Computed values of the volume per atom, formation energy and band gap are given for 12 crystals that contain lithium. We used PBEsol within VASP 6.6.1. The mean atomic mass is not a computed result. It follows directly from the chemical formula.

<table>
<tr><th>crystal</th><th>structure</th><th>volume per atom (Å³)</th><th>mean atomic mass (u)</th><th>formation energy (eV/atom)</th><th>band gap (eV)</th></tr>
<tr><td>Li2CdSnPb2</td><td>R3m</td><td>23.5</td><td>110</td><td>-0.16</td><td>0.00</td></tr>
<tr><td>LiAg2</td><td>P2/m</td><td>15.8</td><td>74</td><td>-0.14</td><td>0.00</td></tr>
<tr><td>Cs2K3LiTeO2</td><td>P-4m2</td><td>31.9</td><td>61</td><td>-1.14</td><td>0.63</td></tr>
<tr><td>Li2AgSn</td><td>Heusler</td><td>16.5</td><td>60</td><td>-0.32</td><td>0.00</td></tr>
<tr><td>Cs4LiV2AgO8</td><td>Cm</td><td>19.3</td><td>55</td><td>-2.09</td><td>3.07</td></tr>
<tr><td>Li2Sb2SeS3</td><td>P1</td><td>20.6</td><td>54</td><td>-0.70</td><td>0.00</td></tr>
<tr><td>LiAl4Au</td><td>Cccm</td><td>16.1</td><td>52</td><td>-0.19</td><td>0.00</td></tr>
<tr><td>NaLiP2Se4</td><td>Cm</td><td>21.5</td><td>51</td><td>-0.46</td><td>0.26</td></tr>
<tr><td>K3LiO2</td><td>Pn-3m</td><td>19.0</td><td>26</td><td>-1.05</td><td>1.61</td></tr>
<tr><td>SrLi4P2</td><td>R-3m</td><td>17.3</td><td>25</td><td>-0.85</td><td>0.88</td></tr>
<tr><td>Li7ZrO6</td><td>R3</td><td>9.7</td><td>17</td><td>-2.14</td><td>0.00</td></tr>
<tr><td>Li3PO4</td><td>Pmn2_1</td><td>9.6</td><td>14</td><td>-2.49</td><td>5.95</td></tr>
</table>

Crystals with a higher formation energy tend to have a smaller band gap. The trend is not strict. An exception appears for SrLi4P2 and Li7ZrO6. Their formation energies are -0.85 eV/atom and -2.14 eV/atom, so the formation energy of SrLi4P2 is higher. Their band gaps are 0.88 eV and 0.00 eV, so the band gap of SrLi4P2 is larger. Averaged over the 5 crystals that contain oxygen, the formation energy is -1.78 eV/atom. The other crystals give a mean of -0.40 eV/atom.